**How crystals of three elements compare in Debye temperature, Poisson's ratio and Young's modulus**

The table below lists the Debye temperature, Poisson's ratio and Young's modulus of 10 crystals of three elements, all calculated with MACE-MPA-0 in MACE.

| crystal | elastic Debye temperature (K) | Poisson's ratio | Young's modulus (GPa) |
|---|---|---|---|
| TaNbSi (P3m1) | 217 | 0.415 | 75.9 |
| Mg4Ta2S9 (P-3c1) | 244 | 0.388 | 44.4 |
| Pt2W3Si4 (C2/m) | 335 | 0.357 | 217.3 |
| Co3Ni3N2 (P321) | 442 | 0.341 | 175.1 |
| MgHgTe2 (P3m1) | 156 | 0.328 | 35.1 |
| ReMoB2 (I-4m2) | 558 | 0.324 | 430.6 |
| Al6Cu2Ru (I4/mmm) | 395 | 0.321 | 104.8 |
| Si8GeSn3 (P31m) | 339 | 0.298 | 84.2 |
| TiTaAl4 (Imma) | 468 | 0.278 | 188.3 |
| GaInN2 (P3m1) | 431 | 0.275 | 158.2 |

- Crystals with a higher Young's modulus mostly have a higher Debye temperature as well.
- Compare Pt2W3Si4 with GaInN2. The Young's modulus is higher for Pt2W3Si4, 217.3 GPa against 158.2 GPa, and still the Debye temperature of Pt2W3Si4 is lower: 335 K against 431 K.
- The highest Young's modulus belongs to ReMoB2 (430.6 GPa) and the lowest to MgHgTe2 (35.1 GPa).